## Crystals of space group Fm-3m: densities of states near the Fermi level

Listed below are 18 crystals of space group Fm-3m. Their densities of states near the Fermi level were calculated in FLEUR with WC. Crystal structures relaxed with PBE before these calculations. Mean atomic mass comes from the formula alone.

| crystal | mean atomic mass (u) | DOS within 0.2 eV of the Fermi level (states/eV per atom) |
|---|---|---|
| Au7Pt | 197 | 0.299 |
| AgAu7 | 186 | 0.324 |
| Au7Pd | 186 | 0.303 |
| Rb2InAuI6 | 124 | 0.242 |
| GaSn3 | 106 | 0.676 |
| Cu3Pt | 96 | 0.327 |
| Zn6SnPbO2 | 75 | 0.363 |
| Cd3WS6 | 71 | 0.813 |
| Cs2AuPdF6 | 68 | 0.305 |
| Cs2AgPdF6 | 59 | 0.406 |
| Cs2CuPdF6 | 55 | 0.405 |
| AlCu3 | 54 | 0.277 |
| Sr2ZnReO6 | 52 | 0.424 |
| Fe3Si | 49 | 0.811 |
| AlFe3 | 49 | 0.905 |
| NaNdZr2O6 | 45 | 1.770 |
| Mg7Hf | 44 | 0.899 |
| ZrNbF6 | 37 | 1.060 |

- Density of states near the Fermi level is highest for NaNdZr2O6 (1.770 states/eV per atom) and lowest for Rb2InAuI6 (0.242 states/eV per atom).
- Where mean atomic mass is higher, density of states near the Fermi level is mostly lower.
- Against the trend, GaSn3 has a higher mean atomic mass than AlCu3, 106 u against 54 u, while its density of states near the Fermi level of 0.676 states/eV per atom is higher than the 0.277 states/eV per atom of AlCu3.
- Density of states near the Fermi level goes up and down along Cs2CuPdF6 0.405 states/eV per atom, Cs2AgPdF6 0.406 states/eV per atom, Cs2AuPdF6 0.305 states/eV per atom, where one element moves down its group.